# Density, volume per atom and formation energy of crystals that contain sodium

The density, volume per atom and formation energy of 9 crystals that contain sodium were calculated with SevenNet-0 in SevenNet and are tabulated below. Unlike the other quantities, the mean atomic mass is taken from the formula rather than calculated.

\begin{tabular}{lrrrrr}
\hline
crystal & structure & density (g/cm³) & volume per atom (Å³) & formation energy (eV/atom) & mean atomic mass (u) \\
\hline
NaLi4ReO6 & C2 & 4.69 & 9.83 & -1.923 & 28 \\
NaGdSeS & R3m & 4.81 & 25.12 & -1.783 & 73 \\
Na2CuGe2O6 & P2\_1/c & 3.56 & 14.86 & -1.563 & 32 \\
NaHO & Pbcm & 2.20 & 10.08 & -1.350 & 13 \\
NaBiO3 & R-3 & 6.15 & 15.13 & -1.210 & 56 \\
NaZnHCl2 & Pmmm & 3.00 & 17.75 & -0.965 & 32 \\
NaLiI6O16 & P-4 & 4.37 & 16.58 & -0.643 & 44 \\
K5NaP2 & P3m1 & 1.70 & 34.15 & -0.239 & 35 \\
NaPbAs & P4\_2/mmc & 5.29 & 31.94 & -0.093 & 102 \\
\hline
\end{tabular}

Of the crystals listed, NaBiO3 has the highest density (6.15 g/cm³) and K5NaP2 the lowest density (1.70 g/cm³). Density and mean atomic mass tend to rise together, a higher density mostly going with a higher mean atomic mass. NaLi4ReO6 departs from this: its density is higher than that of K5NaP2 (4.69 g/cm³ against 1.70 g/cm³), yet its mean atomic mass is lower (28 u against 35 u). Although the atoms of K5NaP2 are heavier than those of NaLi4ReO6, each occupies 34.15 Å³ against 9.83 Å³, which makes K5NaP2 the less dense crystal.